## Calculated work function, density of states near the Fermi level and maximum atomic spin moment for films with (0001) faces

Below you'll find 8 films with (0001) faces with their work function, density of states near the Fermi level and maximum atomic spin moment. These are calculated values. The method was optB88-vdW, run in SIESTA. Before these calculations, the structures were relaxed with PBEsol.

| crystal | crystal structure | film | work function (eV) | DOS within 0.2 eV of the Fermi level (states/eV per atom) | max. spin moment of an atom (μB) |
|---|---|---|---|---|---|
| VAl3O6(0001) | – | 9 Å, V at the surface | 3.249 | 0.51 | 1.9 |
| V2O3(0001) | R-3c | 9.5 Å | 3.070 | 0.53 | 2.0 |
| Fe3Sn(0001) | – | 8 Å, Sn at the surface | 4.474 | 0.73 | 2.4 |
| Fe6GeSn(0001) | – | 8 Å, Ge at the surface | 4.519 | 0.75 | 2.5 |
| CoNiCu(0001) | – | 12 Å, Cu at the surface | 5.185 | 1.04 | 1.6 |
| CoNiPt(0001) | – | 12 Å, Pt at the surface | 5.461 | 1.13 | 1.8 |
| CoNi2(0001) | – | 12 Å, Ni at the surface | 4.910 | 1.28 | 1.7 |
| CoNiRu(0001) | – | 12 Å, Ru at the surface | 5.241 | 1.38 | 1.2 |

- The highest density of states near the Fermi level belongs to CoNiRu(0001), with 1.38 states/eV per atom. The lowest belongs to VAl3O6(0001), with 0.51 states/eV per atom.
- Crystals with a higher density of states near the Fermi level mostly have a larger work function as well. It is a tendency, not a strict rule.
- Against this, V2O3(0001) has a higher density of states near the Fermi level than VAl3O6(0001) (0.53 states/eV per atom against 0.51 states/eV per atom). Its work function, 3.070 eV, is smaller than that of VAl3O6(0001), 3.249 eV.
- Split the table by whether the crystals contain nickel. The 4 that do average 1.21 states/eV per atom in density of states near the Fermi level, the others 0.63 states/eV per atom.